Surface energy and mean nearest-neighbour distance of films that contain gallium

The table lists the surface energy and mean nearest-neighbour distance of 14 films that contain gallium. All values were calculated with SevenNet-0 in SevenNet.

```
crystal             crystal structure    film  surface energy (J/m²)  mean nearest-neighbour distance (Å)
Al3Ga3Sb2As4(010)                  Cm   6.3 Å                    0.6                                2.490
AlGaAsN(11-20)                   P3m1   7.1 Å                    0.2                                1.992
TiGaNi(10-10)                   P-62m   5.8 Å                    1.8                                2.465
Ga2FePt(110)                   P4/mmm   4.2 Å                    1.0                                2.551
GaBN2(11-20)                     P3m1   7.2 Å                    0.4                                1.616
ZnGaAu(10-10)                   P-62m   6.3 Å                    0.6                                2.662
GaAlSb2(010)                   Pmc2_1  15.2 Å                    0.4                                2.669
GaP(11-20)                   wurtzite   3.8 Å                    0.5                                2.325
V2Ga5(100)                     P4/mbm   4.5 Å                    1.4                                2.568
Ga3In2Sb5(11-20)                  R3m   4.4 Å                    0.3                                2.694
Sc3Ga2N5(100)                    C2/m   7.0 Å                    1.3                                2.062
Al2Ga2InAs2P3(010)                 Cm   8.0 Å                    0.6                                2.388
GaAs(10-10)                  wurtzite  13.8 Å                    0.5                                2.462
AlGa2In2As5(11-20)                R3m   4.1 Å                    0.4                                2.487
```

These data show no clear trend of mean nearest-neighbour distance with surface energy. The largest mean nearest-neighbour distance here is 2.694 Å, for Ga3In2Sb5(11-20). The smallest is 1.616 Å, for GaBN2(11-20).